Carbon-doped crystals that contain nitrogen: maximum atomic spin moment and gap between filled and empty levels

For 7 carbon-doped crystals that contain nitrogen, the maximum atomic spin moment and gap between filled and empty levels were obtained from mBJ calculations carried out with VASP, and the results are collected in the following table. Before the calculations, the structures were relaxed with PBE.

| crystal | crystal structure | defect | max. spin moment of an atom (μB) | gap between filled and empty levels (eV) |
|---|---|---|---|---|
| Si3Ge3N8 | P-6 | C-doped, cell of 28 atoms | 0.42 | 2.6 |
| Si2GeN4 | I-42d | C-doped, cell of 28 atoms | 0.42 | 2.6 |
| AlB2N3 | Imm2 | C-doped, cell of 30 atoms | 0.41 | 2.3 |
| Si3N4 | P31c | C-doped, cell of 28 atoms | 0.42 | 1.8 |
| AlN | wurtzite | C-doped, cell of 36 atoms | 0.34 | 1.8 |
| YScGaN3 | P3m1 | C-doped, cell of 24 atoms | 0.35 | 0.8 |
| GaN | wurtzite | C-doped, cell of 36 atoms | 0.30 | 0.0 |

A larger gap between filled and empty levels is usually accompanied by a larger maximum atomic spin moment in this table. An exception is C-doped AlB2N3 compared with C-doped Si3N4. Its gap between filled and empty levels is larger: 2.3 eV versus 1.8 eV. Its maximum atomic spin moment is smaller: 0.41 μB versus 0.42 μB. Averaged over the 3 crystals that contain silicon, the maximum atomic spin moment is 0.42 μB. For the remaining crystals the average is 0.35 μB.